Minimum direct gap and mean nearest-neighbour distance in a set of crystals that contain silicon

Listed below are 10 crystals that contain silicon together with their minimum direct gap and mean nearest-neighbour distance, each obtained from a PBE calculation in GPAW 26.7.0.

| crystal | structure | minimum direct gap (eV) | mean nearest-neighbour distance (Å) |
|---|---|---|---|
| SiO2 | P2_13 | 5.6 | 1.63 |
| BaSrCaMgSi2O8 | P3m1 | 4.8 | 1.86 |
| SiGeO4 | R-3m | 3.7 | 1.65 |
| Mg4SiSnO8 | C2/m | 3.0 | 1.92 |
| HfSiGe2O8 | Immm | 2.0 | 1.87 |
| HfSi3O8 | P2/m | 1.8 | 1.84 |
| Si7Ge | I-42m | 0.7 | 2.38 |
| SiGe | P2_1/m | 0.7 | 2.40 |
| Si3Ge4Sn | Pmm2 | 0.3 | 2.46 |
| Si6GeSn | R3m | 0.3 | 2.42 |

The largest mean nearest-neighbour distance in the table belongs to Si3Ge4Sn (2.46 Å). The smallest mean nearest-neighbour distance belongs to SiO2 (1.63 Å). Taken as a whole, the table suggests that a smaller mean nearest-neighbour distance usually accompanies a larger minimum direct gap. An exception is Mg4SiSnO8 compared with HfSi3O8: although the minimum direct gap of Mg4SiSnO8 is larger (3.0 eV against 1.8 eV), its mean nearest-neighbour distance is larger (1.92 Å against 1.84 Å).

Calculations of this sort leave open whether each of these crystals can be made. Some have so far existed only on paper.